Crystals of space group Cmcm that contain indium and their mean nearest-neighbour distance, band gap and density

Calculations with r2SCAN, carried out in the unnamed plane-wave code, yielded the mean nearest-neighbour distance, band gap and density of the 10 crystals of space group Cmcm that contain indium shown in the table.

```
crystal,mean nearest-neighbour distance (Å),band gap (eV),density (g/cm³)
InAg2,2.9316,0.000,9.67
Th3In5,3.0943,0.000,9.49
In,3.3010,0.000,7.17
YIn2N3,2.1920,0.861,6.42
InI,3.2181,1.523,5.30
InBr,2.9855,1.266,4.97
Cs2InAgBr3Cl3,2.8365,0.555,4.35
InCl,2.8152,1.422,4.23
Ca2InN,2.5100,0.000,3.95
Li2In,2.8187,0.000,3.83
```

No consistent connection is found here between band gap and density. No steady trend in the band gap is seen along the series InCl 1.422 eV, InBr 1.266 eV, InI 1.523 eV, in which a single element moves down its group.